### Lattice parameter a and band gap of crystals of space group P3m1 that contain nitrogen

For 8 crystals of space group P3m1 that contain nitrogen, the lattice parameter a and band gap given below were calculated with AM05, using Quantum ESPRESSO. The mean atomic mass is not a result of the calculations. It follows from the chemical formula.

```
crystal  mean atomic mass (u)   a (Å)  band gap (eV)
GaAlN2                  31.18  3.1515           2.69
YAlN2                   35.98  3.4684           1.78
YGaN2                   46.66  3.5234           0.94
ZnSiN2                  30.37  3.0448           0.73
YInN2                   57.94  3.7058           0.58
InBAsN                  53.64  3.4298           0.00
TaMoCN                  75.73  2.9000           0.00
NbMoCN                  53.72  2.9001           0.00
```

The band gap decreases at every step of the series YAlN2 1.78 eV, YGaN2 0.94 eV, YInN2 0.58 eV, where a single element moves down its group. In general, the mean atomic mass is lower where the band gap is larger. Contrary to this tendency, the mean atomic mass of YAlN2 (35.98 u) is higher than that of ZnSiN2 (30.37 u), even though the band gap of YAlN2 (1.78 eV) is larger than that of ZnSiN2 (0.73 eV). The tendency is also not followed by YInN2 relative to InBAsN: with a larger band gap (0.58 eV as opposed to 0.00 eV), YInN2 has a higher mean atomic mass (57.94 u as opposed to 53.64 u).

Compared with measurement, the band gaps from AM05 are typically too small.